# Results for films that contain zirconium: work function, density of states near the Fermi level and surface energy

The table below gives the work function, density of states near the Fermi level and surface energy of 10 films that contain zirconium, all calculated with PBE in Quantum ESPRESSO 7.5.

| crystal | crystal structure | film | work function (eV) | DOS within 0.2 eV of the Fermi level (states/eV per atom) | surface energy (J/m²) |
|---|---|---|---|---|---|
| ZrHfSi2(010) | P2_1/m | 5.7 Å | 3.76 | 0.40 | 1.8 |
| ZrCoP2(100) | P4/nmm | 3.6 Å | 4.45 | 0.47 | 1.5 |
| Zr2HfN3(100) | C2/m | 6.9 Å | 2.29 | 0.34 | 1.4 |
| ZrGe(100) | Pnma | 14.2 Å | 2.78 | 0.53 | 2.0 |
| ZrTiSi4(010) | P2_1/m | 7.3 Å | 4.35 | 0.45 | 1.5 |
| ZrVSi(100) | P4/nmm | 3.7 Å | 3.75 | 1.34 | 2.4 |
| ZrRe2(10-10) | P6_3/mmc | 13.7 Å | 3.88 | 0.85 | 2.7 |
| ZrTiW2N2(010) | Amm2 | 3.5 Å | 4.40 | 1.06 | 2.5 |
| ZrSi(010) | Cmcm | 19.9 Å | 3.22 | 0.58 | 2.0 |
| ZrNi(010) | Cmcm | 10.0 Å | 3.61 | 0.92 | 1.6 |

As far as this table goes, knowing the work function of a crystal tells you little about its density of states near the Fermi level. Of all the crystals here, ZrCoP2(100) has the largest work function (4.45 eV) and Zr2HfN3(100) the smallest (2.29 eV). ZrTiSi4(010) and ZrTiW2N2(010) have almost the same work function (4.35 eV and 4.40 eV), but their density of states near the Fermi level differs clearly (0.45 states/eV per atom against 1.06 states/eV per atom).